Computed volume per atom and density of crystals of space group I4_1md

The following volume per atom and density of 8 crystals of space group I4_1md were calculated with UPET at the PET-MAD-S 1.6 level. The mean atomic mass needs no calculation of the crystal and is derived from the formula alone.

| crystal | mean atomic mass (u) | volume per atom (Å³) | density (g/cm³) |
|---|---|---|---|
| LaAlPb | 124.4 | 27.9 | 7.4 |
| LuAuSeS | 120.7 | 22.4 | 8.9 |
| WAs | 129.4 | 16.2 | 13.2 |
| HfPbO4 | 74.9 | 13.3 | 9.4 |
| NbNO | 41.0 | 13.1 | 5.2 |
| WMoN | 97.9 | 12.0 | 13.6 |
| GeSnO4 | 42.6 | 10.7 | 6.6 |
| SiGeO4 | 27.5 | 8.6 | 5.3 |

Where the volume per atom is larger, the mean atomic mass is mostly higher too. LaAlPb and WAs go against this tendency: LaAlPb has the larger volume per atom (27.9 Å³ against 16.2 Å³), yet its mean atomic mass is lower (124.4 u against 129.4 u). Among these crystals, the largest volume per atom belongs to LaAlPb and the smallest volume per atom to SiGeO4.